The table lists Poisson's ratio, effective electron mass and Debye temperature for 6 crystals of space group P6_3/mmc. All values were calculated with r2SCAN in the unnamed code.

```
crystal    Poisson's ratio  electron mass (mₑ)  elastic Debye temperature (K)
Rb3W2Cl9              0.27                7.64                          160.6
Rb3Mo2Cl9             0.28                3.08                          167.1
Rb3Cr2Cl9             0.28                2.28                          175.0
Hf2SN2                0.31                0.44                          390.6
Si                    0.22                0.27                          655.6
GaInO3                0.32                0.22                          519.0
```

No crystal in the table exceeds Rb3W2Cl9 in effective electron mass, at 7.64 mₑ. None falls below GaInO3, at 0.22 mₑ. Sort the rows by Debye temperature, and the effective electron mass mostly falls. Exceptions exist. Take Si: its Debye temperature, 655.6 K, is higher than that of GaInO3, 519.0 K. Yet its effective electron mass, 0.27 mₑ, is larger than that of GaInO3, 0.22 mₑ. Down one group of the periodic table: Rb3Cr2Cl9 2.28 mₑ, Rb3Mo2Cl9 3.08 mₑ, Rb3W2Cl9 7.64 mₑ. The effective electron mass rises at each step. The crystals that contain chlorine, 3 of them, have a mean effective electron mass of 4.33 mₑ. For those that do not, it is 0.31 mₑ.